Values of maximum atomic spin moments calculated for crystals that contain bromine

For 8 crystals that contain bromine, the maximum atomic spin moments were calculated with HSEsol. The calculations were performed with the unnamed plane-wave code, and the results are collected in the table. The structures used here were obtained from a previous relaxation with PBEsol. The mean atomic mass is given for reference and is derived from the chemical formula alone.

| crystal | max. spin moment of an atom (μB) | mean atomic mass (u) |
|---|---|---|
| CaTiAsBr (Pmm2) | 1.6 | 61 |
| CsCuBrCl2 (Cmcm) | 0.7 | 69 |
| Cu2Br3 (R-3c) | 0.3 | 73 |
| Na2OsBr6 (Fm-3m) | 1.3 | 80 |
| K2OsBr6 (Fm-3m) | 1.3 | 83 |
| Rb2OsBr6 (Fm-3m) | 1.3 | 93 |
| Cs2OsBr6 (Fm-3m) | 1.3 | 104 |
| Tl2OsBr6 (Fm-3m) | 1.2 | 120 |

The largest maximum atomic spin moment in the table is found for CaTiAsBr, at 1.6 μB, and the smallest for Cu2Br3, at 0.3 μB. Within this set, the mean atomic masses and maximum atomic spin moments show no evident correlation. The 5 crystals that contain osmium have a mean maximum atomic spin moment of 1.3 μB, whereas the mean for the remaining crystals is 0.9 μB.